## The mean nearest-neighbour distance and minimum direct gap of crystals of four elements from calculation

Below are the mean nearest-neighbour distance and minimum direct gap of 13 crystals of four elements, all calculated with PBEsol using VASP 6.6.1.

| crystal | structure | mean nearest-neighbour distance (Å) | minimum direct gap (eV) |
|---|---|---|---|
| NaLaTi2O6 | I-42m | 2.0548 | 2.08 |
| SnPb2Te2Se | P-3m1 | 3.1040 | 0.23 |
| Sc2AlInSe6 | R3 | 2.5892 | 0.83 |
| Cs2BiSbTe4 | C2/m | 3.2586 | 1.21 |
| Y2CoAgSb2 | R3m | 2.6949 | 0.85 |
| ZrHfGe2O6 | P4mm | 2.0440 | 1.86 |
| Al2Ga5As4P3 | R3m | 2.3954 | 1.01 |
| CaLi2SiO4 | P3_121 | 1.8010 | 5.00 |
| Mg3Zn3Cd2Se8 | Cmm2 | 2.5109 | 1.42 |
| Ba2LaAg5O6 | C2/m | 2.2963 | 1.19 |
| MgCu2SnS4 | I-42m | 2.3234 | 0.30 |
| NaLiZnS2 | I-4m2 | 2.5340 | 2.08 |
| ZrHf2GeO8 | I-42m | 1.9374 | 4.35 |

Crystals with a larger mean nearest-neighbour distance mostly have a smaller minimum direct gap. An exception to this is Cs2BiSbTe4. Its mean nearest-neighbour distance (3.2586 Å) is larger than that of MgCu2SnS4 (2.3234 Å), yet its minimum direct gap (1.21 eV) is larger than the 0.30 eV of MgCu2SnS4. The largest mean nearest-neighbour distance in the table belongs to Cs2BiSbTe4 (3.2586 Å), the smallest to CaLi2SiO4 (1.8010 Å). Whether each of these crystals can actually be made is not something these calculations show, and some exist only on paper.